## Table of density and formation energy for crystals of four elements

Listed here are density and formation energy for 15 crystals of four elements. The values were obtained from calculations with PW91 in SIESTA. The mean atomic mass was obtained from the formula, not from the calculations.

| crystal | structure | density (g/cm³) | formation energy (eV/atom) | mean atomic mass (u) |
|---|---|---|---|---|
| SrCaHf2O6 | P4/mmm | 6.87 | -3.4416 | 58.07 |
| KLaHf2O6 | P4/mmm | 7.41 | -3.3743 | 63.10 |
| BaSrTi2O6 | I4mm | 5.40 | -3.2908 | 41.67 |
| MgZrAl2O6 | P4/mmm | 4.51 | -2.8963 | 26.55 |
| K2TaNbO6 | R3m | 5.67 | -2.7381 | 44.80 |
| Sr2TiPbO6 | P4/mmm | 6.18 | -2.4354 | 52.63 |
| Mg2Zn2CdO5 | R3m | 4.67 | -1.8552 | 37.18 |
| AlRuSb2O6 | C2/m | 6.41 | -1.3393 | 46.76 |
| Y2AlInN4 | P3m1 | 4.87 | -1.1726 | 46.96 |
| Zr2Si3GeN8 | Pm | 4.16 | -1.0251 | 32.24 |
| MnCoCu2O4 | I-4m2 | 6.39 | -0.8588 | 38.12 |
| CoNi2IrSi4 | Pm | 7.73 | -0.5300 | 60.11 |
| PdPtSiGe | P2_1 | 10.29 | -0.4851 | 100.55 |
| Pd3PtSi2Ge2 | Pm | 9.21 | -0.4550 | 89.47 |
| MgReBiSb | I4/mmm | 9.55 | 0.4137 | 135.31 |

Crystals with a higher density mostly have a higher mean atomic mass as well. An exception is seen for MnCoCu2O4 and Y2AlInN4: MnCoCu2O4 has the higher density of the two (6.39 g/cm³ against 4.87 g/cm³), yet its mean atomic mass is lower (38.12 u against 46.96 u). The heavier atoms of Y2AlInN4 are outweighed by the room they take up, with a volume per atom of 16.000 Å³ against 9.901 Å³ for MnCoCu2O4. As density is mean atomic mass over volume per atom, Y2AlInN4 is the less dense of the two. A mean density of 5.26 g/cm³ is found for the 3 crystals that contain aluminium. For the others, the mean is 6.96 g/cm³. The density ranges from 4.16 g/cm³ for Zr2Si3GeN8 to 10.29 g/cm³ for PdPtSiGe.